Table of formation energy and elastic constant C12 for crystals that contain titanium

Calculations with PET-OMat-S in UPET gave the formation energy and elastic constant C12 of 17 crystals that contain titanium shown in the table.

```
crystal      structure  formation energy (eV/atom)  C12 (GPa)
TiTaAlMo         F-43m                      -0.218      152.4
TiAl5AgMo       P4/mmm                      -0.236      100.5
TiTaCo6         P4/mmm                      -0.255      171.6
Ti2TaRu4W       P4/mmm                      -0.350      152.6
Hf3Ti2Ge3     P6_3/mcm                      -0.736      118.6
TiTaCo2         P4/mmm                      -0.280      142.1
TiTaAl10          P312                      -0.182       62.2
TiAl10W           P312                      -0.178       56.1
TiAlNiRu          P4mm                      -0.661      126.8
TiNbC2          P6_3mc                      -0.245      287.2
TiSiC2           P-4m2                      -0.045       50.2
Ti2Al3NiRu4       P4mm                      -0.700      127.2
Ti2CuRu         P4/mmm                      -0.400      109.4
Ti4CoNiRh2      P4/mmm                      -0.538      175.2
SrTiNi2Sb2         R3m                      -0.584       46.9
Ti3FeSi4            R3                      -0.476      141.5
Ti3CrC2       P6_3/mmc                      -0.500      136.7
```

Across the listed crystals, elastic constant C12 and formation energy vary without a clear connection.